The band gaps given here for 6 crystals of space group Cmmm that contain fluorine are calculated values, obtained with PBE in VASP. Prior to these calculations, the structures were relaxed with PBEsol. Unlike the other columns, the mean atomic mass is derived directly from the formula rather than calculated.

| crystal | band gap (eV) | mean atomic mass (u) |
|---|---|---|
| AgAsF4 | 1.4 | 43.13 |
| InAsF4 | 0.9 | 44.29 |
| AuAsF4 | 0.4 | 57.98 |
| MgFeF4 | 0.0 | 26.02 |
| FeCuF4 | 0.0 | 32.56 |
| CuAsF4 | 0.0 | 35.74 |

As a rule, crystals whose mean atomic mass is higher also have a larger band gap. One departure is seen for AuAsF4, whose mean atomic mass of 57.98 u is higher than the 43.13 u of AgAsF4, while its band gap of 0.4 eV is smaller than the 1.4 eV of AgAsF4. Along the series CuAsF4 0.0 eV, AgAsF4 1.4 eV, AuAsF4 0.4 eV, where only one element changes down a group, the band gap rises at some steps and falls at others.

It is usual for PBE to give band gaps smaller than the measured values.